Below are calculated values of elastic constant C33, Young's modulus and Poisson's ratio for 11 crystals that contain molybdenum. The calculations used PET-OMat-S in UPET.

\begin{tabular}{lrrr}
\hline
crystal & C33 (GPa) & Young's modulus (GPa) & Poisson's ratio \\
\hline
Sr2CdMoS6 (I4/m) & 90.12 & 49 & 0.359 \\
Al10CuMo (R-3) & 202.28 & 83 & 0.366 \\
VAlMo (I4mm) & 204.32 & 174 & 0.322 \\
RuMoSi3Ge (P4mm) & 352.72 & 157 & 0.347 \\
Ti3MoGe2 (P-3m1) & 359.27 & 143 & 0.345 \\
TiMoN (P3m1) & 384.36 & 268 & 0.300 \\
ZrHfMoN3 (P3m1) & 402.08 & 240 & 0.338 \\
TiMo8 (I4/mmm) & 411.66 & 257 & 0.316 \\
Nb3Mo3CN5 (P4mm) & 572.63 & 266 & 0.360 \\
CrMoCN (P3m1) & 697.83 & 483 & 0.234 \\
NbMo2CN2 (P-6m2) & 767.37 & 529 & 0.241 \\
\hline
\end{tabular}

The elastic constant C33 and the Young's modulus tend to rise together. Some crystals do not follow this. Ti3MoGe2 and VAlMo do not fit the tendency. The elastic constant C33 is 359.27 GPa for Ti3MoGe2 and 204.32 GPa for VAlMo. The Young's modulus is 143 GPa for Ti3MoGe2 and 174 GPa for VAlMo, so the Young's modulus of Ti3MoGe2 is lower. The 3 crystals that contain carbon have a mean Young's modulus of 426 GPa. The others have a mean of 171 GPa.